Density, lattice parameter a and minimum direct gap across crystals of space group P4/nmm

We run WC calculations in SIESTA on 10 crystals of space group P4/nmm and collect their density, lattice parameter a and minimum direct gap in the table below. Unlike the other columns, the mean atomic mass follows from the formula rather than from the calculations.

| crystal | mean atomic mass (u) | density (g/cm³) | a (Å) | minimum direct gap (eV) |
|---|---|---|---|---|
| BaIF | 94 | 5.750 | 4.5545 | 4.08 |
| LaIO | 94 | 6.106 | 4.1335 | 3.19 |
| BaBrF | 79 | 5.431 | 4.4216 | 5.13 |
| LaClO | 63 | 5.528 | 4.0870 | 4.02 |
| SrCdPF | 63 | 5.331 | 4.1815 | 1.38 |
| WO3 | 58 | 6.884 | 5.3408 | 0.42 |
| SrAgOF | 58 | 6.290 | 3.7706 | 0.38 |
| ZrSO | 46 | 5.689 | 3.5826 | 0.61 |
| RbNaO | 41 | 3.103 | 4.5520 | 0.99 |
| NaMgAs | 41 | 2.925 | 4.4054 | 0.98 |

If we scan the minimum direct gap column, BaBrF comes out on top and SrAgOF ends up at the bottom. When the minimum direct gap goes up, the mean atomic mass mostly goes up with it. One exception shows up with RbNaO and WO3: RbNaO has the larger minimum direct gap (0.99 eV against 0.42 eV), and still its mean atomic mass is lower, 41 u against 58 u. For BaIF we find a minimum direct gap of 4.08 eV and a mean atomic mass of 94 u. For LaClO the minimum direct gap is about the same, 4.02 eV, but the mean atomic mass is clearly different, 63 u.